### Computed minimum direct gap, ionisation energy and electron affinity across films that contain oxygen

The table below lists the calculated minimum direct gap, ionisation energy and electron affinity of 8 films that contain oxygen. All values were obtained with PBE+rVV10L in VASP. The geometries were taken from an earlier relaxation with PBE.

```json
[
  {"crystal": "SnO2(100)", "crystal structure": "Pbcn", "film": "7.2 Å", "minimum direct gap (eV)": 1.3, "ionisation energy (eV)": 7.94, "electron affinity (eV)": 6.763},
  {"crystal": "ZrSiO4(001)", "crystal structure": "I4_1/a", "film": "10.6 Å", "minimum direct gap (eV)": 4.1, "ionisation energy (eV)": 7.40, "electron affinity (eV)": 3.440},
  {"crystal": "In2O3(0001)", "crystal structure": "R-3c", "film": "7.4 Å", "minimum direct gap (eV)": 1.5, "ionisation energy (eV)": 6.62, "electron affinity (eV)": 5.139},
  {"crystal": "HfSnO4(001)", "crystal structure": "P2/c", "film": "7.9 Å", "minimum direct gap (eV)": 2.1, "ionisation energy (eV)": 5.97, "electron affinity (eV)": 3.881},
  {"crystal": "HfO2(100)", "crystal structure": "P4_2/nmc", "film": "7.2 Å", "minimum direct gap (eV)": 3.7, "ionisation energy (eV)": 5.88, "electron affinity (eV)": 2.216},
  {"crystal": "Ta2O5(010)", "crystal structure": "Cmmm", "film": "13.1 Å", "minimum direct gap (eV)": 1.9, "ionisation energy (eV)": 5.62, "electron affinity (eV)": 4.675},
  {"crystal": "CaLaAlO4(100)", "crystal structure": "I4mm", "film": "9.3 Å", "minimum direct gap (eV)": 2.7, "ionisation energy (eV)": 4.49, "electron affinity (eV)": 1.826},
  {"crystal": "Mg2ZnO3(001)", "crystal structure": "–", "film": "9 Å, Mg at the surface", "minimum direct gap (eV)": 1.2, "ionisation energy (eV)": 4.44, "electron affinity (eV)": 3.198}
]
```

When the crystals are compared pairwise, the one with the larger electron affinity mostly has the higher ionisation energy too. An exception is found in Ta2O5(010) and ZrSiO4(001). The electron affinity is 4.675 eV for Ta2O5(010) and 3.440 eV for ZrSiO4(001), so Ta2O5(010) has the larger electron affinity, while its ionisation energy, 5.62 eV, is lower than that of ZrSiO4(001), 7.40 eV.